## Calculated band gap on the k-point mesh, volume per atom, net spin moment per atom and formation energy of crystals that contain manganese

This table covers 15 crystals that contain manganese. The columns give band gap on the k-point mesh, volume per atom, net spin moment per atom and formation energy, calculated with PBE+U in VASP. Zero stands for any gap under 0.1 eV.

| crystal | structure | gap on the k-point mesh (eV) | volume per atom (Å³) | net moment per atom (μB) | formation energy (eV/atom) |
|---|---|---|---|---|---|
| Cs3Mn2ZnF9 | P6_3/mmc | 3.78 | 17.3 | 0.0 | -2.93 |
| HfMn2O4 | P4_122 | 2.25 | 13.0 | 0.0 | -2.86 |
| Rb2Mn2O3 | I2_13 | 0.87 | 24.0 | 0.0 | -1.59 |
| La3YMn2O8 | P4mm | 1.13 | 14.7 | 0.0 | -3.25 |
| MnTl2C2O6 | R-3 | 3.01 | 17.4 | 0.0 | -1.74 |
| YMn2SbO6 | R3 | 1.85 | 12.8 | 0.0 | -2.52 |
| Mn3Co9O16 | P-4m2 | 1.65 | 10.0 | 0.1 | -1.52 |
| Ca3MnRuO7 | I4mm | 0.00 | 12.1 | 0.4 | -2.51 |
| MnAg3F6 | R-3 | 0.00 | 15.9 | 0.4 | -1.83 |
| Sr2MnO3F | P4/nmm | 0.00 | 14.4 | 0.6 | -3.00 |
| Ba2Lu2Mn4O11 | Cmmm | 0.15 | 12.5 | 0.8 | -2.75 |
| Mn3PF12 | Im-3m | 0.00 | 15.7 | 0.9 | -2.90 |
| RbMn4F13 | I-4 | 2.04 | 15.8 | 0.9 | -2.71 |
| CaMn4Co3O12 | Im-3 | 0.00 | 10.2 | 1.1 | -1.83 |
| Mn2CrGaO5 | P6_3/mmc | 0.00 | 12.3 | 1.4 | -1.98 |

Sorted by band gap on the k-point mesh, the crystals show a mostly falling net spin moment per atom. A crystal with a larger band gap on the k-point mesh usually has a smaller net spin moment per atom. Compare RbMn4F13 and Rb2Mn2O3. For RbMn4F13, the band gap on the k-point mesh is 2.04 eV, for Rb2Mn2O3 it is 0.87 eV. So the band gap on the k-point mesh of RbMn4F13 is larger. But the net spin moment per atom of RbMn4F13, 0.9 μB, is larger than that of Rb2Mn2O3, 0.0 μB. A further exception follows. Ba2Lu2Mn4O11 has a larger band gap on the k-point mesh than Ca3MnRuO7 (0.15 eV against 0.00 eV). Its net spin moment per atom is larger (0.8 μB against 0.4 μB).